Calculated densities of states near the Fermi level of crystals that contain silicon

The 17 crystals that contain silicon in the table below are compared by their densities of states near the Fermi level, which were computed with VASP at the PBE+SOC level. The geometries were not relaxed as part of these calculations, but had been relaxed beforehand with PBEsol. The column for mean atomic mass follows from the formula alone and is therefore not a calculated result.

```
crystal,structure,mean atomic mass (u),DOS within 0.2 eV of the Fermi level (states/eV per atom)
Si2GeC,R3m,35,0.231
ZrSiSnC,Pmm2,63,0.650
Ca2Si3Pb3,P-4m2,98,0.377
HfTiSi2,P2_1/m,71,0.268
W2Si3Ge,Amm2,87,0.111
SiC,P3m1,20,0.320
ZrPtRuSi2,I-4m2,89,0.369
Pt3IrSi4,Pm,111,0.236
NbSiSnC,Pmm2,63,0.612
SiGe2,I4/mmm,58,0.432
Si2Ge5C,P3m1,54,0.079
SiGe2Pb,Pmm2,95,0.080
ZnSiAs2,P4/mmm,61,0.439
WSiGe,I4mm,95,0.156
TiPtRuSi2,I-4m2,80,0.521
W3SiC4,P-43m,78,0.482
SnGeSiC,Pmm2,58,0.263
```

Of all the crystals in the table, ZrSiSnC has the highest density of states near the Fermi level at 0.650 states/eV per atom, while Si2Ge5C has the lowest density of states near the Fermi level at 0.079 states/eV per atom. For these crystals, the mean atomic mass and the density of states near the Fermi level vary without any clear connection to each other. The mean density of states near the Fermi level of the other crystals is 0.427 states/eV per atom, while the 7 that contain germanium reach a mean of 0.193 states/eV per atom.